We calculate the volume per atom and density of 10 crystals that contain oxygen with PBE, running VASP 6.6.1, and collect the results in this table. The calculations do not produce the mean atomic mass. We compute it from the formula.

| crystal | structure | volume per atom (Å³) | mean atomic mass (u) | density (g/cm³) |
|---|---|---|---|---|
| HfSi2O6 | C222 | 17.2 | 36.7 | 3.5 |
| Sr2AlO | Pmm2 | 25.1 | 54.6 | 3.6 |
| Rb2PdO2 | I4/mmm | 24.7 | 61.9 | 4.2 |
| La3LuO2 | Immm | 35.0 | 103.9 | 4.9 |
| SnO | P2_1/m | 19.2 | 67.4 | 5.8 |
| Cu3O2 | P4/mmm | 12.1 | 44.5 | 6.1 |
| CdSn2O3 | P6/mmm | 16.4 | 66.3 | 6.7 |
| Li2WO3 | P6/mmm | 8.6 | 41.0 | 7.9 |
| HfO2 | rutile | 12.7 | 70.2 | 9.2 |
| Os2O | P6_3/mmc | 12.1 | 132.2 | 18.1 |

Li2WO3 shows the smallest volume per atom (8.6 Å³), while La3LuO2 shows the largest (35.0 Å³). A higher density generally goes with a smaller volume per atom in this table. Compare La3LuO2 with HfSi2O6: La3LuO2 has a higher density (4.9 g/cm³ against 3.5 g/cm³), and still its volume per atom is larger (35.0 Å³ against 17.2 Å³). Density equals mean atomic mass over volume per atom. The volume per atom is larger for La3LuO2, but its mean atomic mass of 103.9 u exceeds the 36.7 u of HfSi2O6, so La3LuO2 has the higher density.

Volumes from PBE usually come out slightly larger than measured, which makes the densities slightly too low.